# Calculated values of volume per atom, formation energy and density for crystals of four elements

The table lists the volume per atom, formation energy and density of 15 crystals of four elements, which we calculate with PBE in the unnamed code. Unlike the other columns, the mean atomic mass follows directly from the formula.

| crystal | structure | volume per atom (Å³) | formation energy (eV/atom) | density (g/cm³) | mean atomic mass (u) |
|---|---|---|---|---|---|
| Ba4CdHgSn2 | R-3m | 38.24 | −0.603 | 5.97 | 137 |
| In3Au2Pd2Sn | Pmm2 | 20.55 | −0.324 | 10.81 | 134 |
| Hf2Sn2PI | P4mm | 22.82 | −0.280 | 9.12 | 125 |
| Ba4ZnCdSn2 | R-3m | 37.65 | −0.510 | 5.32 | 121 |
| ZnPbSbP | I2_12_12_1 | 29.12 | 0.045 | 6.06 | 106 |
| PtRu3Si3Ge | Pm | 14.34 | −0.531 | 9.48 | 82 |
| YCd4AsO4 | P4/mmm | 17.40 | −1.236 | 6.47 | 68 |
| ScPb2SbO6 | Fm-3m | 13.71 | −1.812 | 8.20 | 68 |
| Al6Sb3As2P | P31m | 26.19 | −0.297 | 3.74 | 59 |
| InCuSnO4 | Pmc2_1 | 13.13 | −1.226 | 6.52 | 52 |
| La2YTi3O9 | P4/mmm | 12.14 | −3.097 | 5.97 | 44 |
| HfTiGe2O8 | Cm | 11.98 | −2.367 | 5.77 | 42 |
| K2TaVO6 | P4/mmm | 12.21 | −2.346 | 5.52 | 41 |
| SrCaTi2O6 | I-42m | 11.81 | −3.126 | 4.49 | 32 |
| CaLi2Mn3O8 | R-3m | 11.61 | −2.041 | 3.54 | 25 |

As a tendency, the table pairs a larger volume per atom with a higher formation energy. The tendency does not hold for Ba4CdHgSn2 and Hf2Sn2PI. Although Ba4CdHgSn2 has the larger volume per atom of the two, 38.24 Å³ against 22.82 Å³, its formation energy of −0.603 eV/atom is lower than the −0.280 eV/atom of Hf2Sn2PI. For the remaining crystals the mean formation energy is −0.930 eV/atom, while for the 3 that contain titanium it is −2.863 eV/atom. PBE typically overestimates volumes a little, so the densities it gives are slightly low.